Each row of the table is one of 9 crystals of space group C2/m that contain oxygen. The columns hold effective electron mass and lattice parameter c. These were obtained from calculations with LDA in GPAW 26.7.0.

| crystal | electron mass (mₑ) | c (Å) |
|---|---|---|
| Ge3SnO8 | 0.2 | 4.485 |
| SiGeSn2O8 | 0.3 | 4.512 |
| In2Si2O7 | 0.4 | 4.704 |
| Al2O3 | 0.4 | 5.605 |
| Si3SnO8 | 0.4 | 4.326 |
| Hf2SiGeO8 | 0.4 | 4.574 |
| AlInCu2O4 | 0.5 | 5.363 |
| ZrHf3O8 | 0.7 | 4.789 |
| AlCu3Rh2O6 | 0.9 | 5.867 |

As a rule, the lattice parameter c is larger in crystals whose effective electron mass is larger. The tendency does not hold for every pair. For Si3SnO8, the effective electron mass is larger than for SiGeSn2O8 (0.4 mₑ and 0.3 mₑ), but the lattice parameter c is smaller (4.326 Å and 4.512 Å). Of the crystals in the table, 3 contain germanium. Their mean effective electron mass is 0.3 mₑ. For the rest the mean is 0.6 mₑ.